## Results table: degrees of spin polarisation near the Fermi level of crystals of three elements

Below are 11 crystals of three elements with their degrees of spin polarisation near the Fermi level, as calculated using VASP 6.6.1 with rSCAN. Relaxation of the crystal structures had been carried out with PBE beforehand. Unlike the other columns, the mean atomic mass is taken from the formula rather than calculated.

```
crystal    structure  degree of spin polarisation (%)  mean atomic mass (u)
NbRuO4          Cmmm                            68.61                  43.0
FeNiGe2       Pmc2_1                            48.53                  64.9
Li2VTe2        P-4m2                           100.00                  64.0
Li2CrTe2       P-4m2                           100.00                  64.2
CoRu2Mo        P-6m2                            13.39                  89.3
LaTiO3          P3m1                           100.00                  47.0
CoRhRu2        P-6m2                             2.19                  91.0
Fe3Mo3Ge2       Pmmm                             1.40                  75.1
FeCoPd2         Cmmm                            62.47                  81.9
Ta3Mn3Al2        R3m                            28.34                  95.2
NbMnP2         P-3m1                            29.99                  52.4
```

Mean degree of spin polarisation near the Fermi level: 26.02 % for the 3 crystals that contain cobalt, 59.61 % for all others. Where degree of spin polarisation near the Fermi level is higher, mean atomic mass is usually lower. Against the tendency, Ta3Mn3Al2 shows a higher degree of spin polarisation near the Fermi level than Fe3Mo3Ge2 (28.34 % vs. 1.40 %), while its mean atomic mass is higher (95.2 u vs. 75.1 u).